## Distance to the site's neighbours, substitution energy and change in volume per atom of point defects in crystals that contain antimony

For 16 point defects in crystals that contain antimony, I ran SevenNet-l3i5 calculations in SevenNet 0.13.0 and collected the distance to the site's neighbours, substitution energy and change in volume per atom in the table below.

| crystal | crystal structure | defect | mean distance to neighbours (Å) | substitution energy (eV) | change in volume (%) |
|---|---|---|---|---|---|
| SrCuSb | P6_3/mmc | Se-doped, cell of 24 atoms | 2.71 | -0.772 | -0.818 |
| BSb | zinc blende | Be-doped, cell of 32 atoms | 2.40 | -0.507 | 1.413 |
| Ca3SbN | Pm-3m | S-doped, cell of 35 atoms | 3.44 | -0.445 | -0.656 |
| AlGa2InSb4 | Pmm2 | Te-doped, cell of 32 atoms | 2.88 | -0.324 | 0.486 |
| Al6Sb2As3P | Cm | Se-doped, cell of 36 atoms | 2.60 | -0.187 | 0.160 |
| Al4Ga2Sb5As | P3m1 | Mg-doped, cell of 48 atoms | 2.78 | -0.135 | 0.715 |
| Cu2Sb | P4/nmm | Mg-doped, cell of 24 atoms | 2.79 | -0.113 | 2.301 |
| In2SbAs | I-42d | P-doped, cell of 32 atoms | 2.63 | -0.033 | -0.728 |
| Ga3Sb2As | P3m1 | Zn-doped, cell of 24 atoms | 2.62 | 0.014 | -0.244 |
| AlGa2Sb3 | P3m1 | Zn-doped, cell of 24 atoms | 2.66 | 0.112 | -0.499 |
| Al3In2SbAs4 | R3m | Te-doped, cell of 30 atoms | 2.75 | 0.166 | 1.466 |
| Zr2CuSb3 | P-4m2 | Ge-doped, cell of 24 atoms | 2.77 | 0.317 | -1.371 |
| AlInSbAs | P3m1 | Pb-doped, cell of 36 atoms | 2.86 | 0.629 | 0.834 |
| La3SbO3 | C2/m | Si-doped, cell of 28 atoms | 3.79 | 1.904 | -1.253 |
| Ba2LaSbO6 | R-3 | Mg-doped, cell of 40 atoms | 2.25 | 3.953 | -2.876 |
| K2TaSbO6 | Fm-3m | N-doped, cell of 40 atoms | 1.99 | 4.761 | 0.740 |

Sorting by distance to the site's neighbours does not put the substitution energy in any recognizable order.

The defects are neutral, and their energies are for atoms exchanged with the pure elements.